# Lattice parameter b, formation energy, band gap and lattice parameter a for crystals of space group P2

Here we look at 8 crystals of space group P2. Their lattice parameter b, formation energy, band gap and lattice parameter a were calculated with SCAN, using VASP, and are collected in the table.

```
crystal    b (Å)  formation energy (eV/atom)  band gap (eV)   a (Å)
TiTaVSi6   6.457                     −0.4546            0.0  4.6566
LuTa2AlO8  5.636                     −3.3457            4.2  4.7303
ZrTaVSi6   6.556                     −0.4119            0.0  4.7460
ZrTaMoSi6  6.569                     −0.4211            0.0  4.7793
ZrTiTaSi6  6.653                     −0.4627            0.0  4.8109
ZrTaNbSi6  6.651                     −0.4766            0.0  4.8344
LuYTa2O8   5.405                     −3.5844            4.5  5.0681
SiGePbO6   6.002                     −1.7029            1.9  5.4208
```

In this set, no crystal has a lattice parameter b above that of ZrTiTaSi6 (6.653 Å), and none has one below that of LuYTa2O8 (5.405 Å). Crystals with a larger band gap mostly have a smaller lattice parameter b.